Crystals that contain cadmium: volume per atom and effective electron mass

Using PBEsol in SIESTA 5.4.2, we calculated the volume per atom and effective electron mass of 14 crystals that contain cadmium, and the results are listed below. Keep in mind that a calculation like this cannot show whether each crystal can be made. Some are known only on paper.

| crystal | volume per atom (Å³) | electron mass (mₑ) |
|---|---|---|
| CdPbTe2 (P3m1) | 40.1 | 0.303 |
| TiCdAs2 (R3m) | 25.1 | 1.274 |
| Mg2Cd3SeS4 (R3m) | 24.8 | 0.164 |
| MgCd2HgS4 (P1) | 24.2 | 0.149 |
| MnCdSeS (Cm) | 24.0 | 0.230 |
| Mg3CdS4 (P-43m) | 23.5 | 0.219 |
| Mg3Zn2CdS6 (P3m1) | 22.2 | 0.191 |
| Zn5CdS6 (R3m) | 20.4 | 0.170 |
| MgCd3O4 (Cmc2_1) | 15.1 | 0.116 |
| GaIn3Cd2O8 (R-3m) | 13.5 | 0.157 |
| MgZnCdO3 (P1) | 13.3 | 0.173 |
| MgZn3Cd2O6 (P31m) | 13.2 | 0.137 |
| Mg2Zn2CdO5 (R3m) | 12.8 | 0.192 |
| MgCdHF3 (Cmcm) | 12.6 | 1.008 |

No clear pattern connects effective electron mass with volume per atom across the table. Of all entries, TiCdAs2 has the largest effective electron mass at 1.274 mₑ, and MgCd3O4 has the smallest effective electron mass at 0.116 mₑ.